For 8 crystals of space group R3m, the minimum direct gap, effective hole mass and effective electron mass given below were computed with SIESTA 5.4.2 at the PBE level. The crystal structures were relaxed beforehand with PBEsol. Values of the mean atomic mass follow from the formula of each crystal and are not calculation results.

```
crystal	minimum direct gap (eV)	hole mass (mₑ)	electron mass (mₑ)	mean atomic mass (u)
Zn2Cd5Se6S	0.82	0.3	0.09	85.6
Zn3Cd2SeS4	1.58	0.4	0.15	62.8
Y2ScInN4	1.49	0.4	0.37	49.2
Zn2In2CdO6	0.33	0.5	0.12	51.7
Zn2Ga2CdO6	0.32	0.7	0.15	43.5
ZrHfSn2O6	2.72	0.9	0.40	60.3
Zn2Al2CdO6	0.69	1.2	0.30	35.7
AlInCdO4	1.16	2.7	0.22	45.5
```

The effective hole mass ranges from 0.3 mₑ for Zn2Cd5Se6S to 2.7 mₑ for AlInCdO4. Crystals with a higher mean atomic mass tend to have a smaller effective hole mass. A counterexample is given by ZrHfSn2O6 and Y2ScInN4. With a mean atomic mass of 60.3 u, ZrHfSn2O6 exceeds Y2ScInN4 (49.2 u) in this respect, but its effective hole mass, 0.9 mₑ, is larger than the 0.4 mₑ found for Y2ScInN4.